Table of lattice parameter a and formation energy for crystals of space group P4/mmm that contain selenium

For 11 crystals of space group P4/mmm that contain selenium, I calculated the lattice parameter a and formation energy with SevenNet-l3i5 in SevenNet 0.13.0. The results are in the table below.

```
crystal       a (Å)  formation energy (eV/atom)
Sr2TiNbSe6     5.08                      −1.205
NbSe2F         5.01                      −1.084
CaZr2SnSe6     5.25                      −0.933
CaCuSe2        4.87                      −0.893
Ba2SnPbSe6     5.40                      −0.817
Mg2ZnCdSe4     5.56                      −0.809
Sn2Pb2TeSe2S   4.40                      −0.426
Sn4Se3S        4.25                      −0.421
GaInSe2        4.09                      −0.383
GeSnSe2        4.16                      −0.305
InAgSe         3.80                       0.058
```

Of the crystals in the table, Mg2ZnCdSe4 has the largest lattice parameter a, at 5.56 Å, and InAgSe has the smallest lattice parameter a, at 3.80 Å. Crystals with a larger lattice parameter a tend, on the whole, to have a lower formation energy. An exception can be seen in Mg2ZnCdSe4, whose lattice parameter a (5.56 Å) is larger than that of NbSe2F (5.01 Å), while its formation energy (−0.809 eV/atom) is higher than that of NbSe2F (−1.084 eV/atom).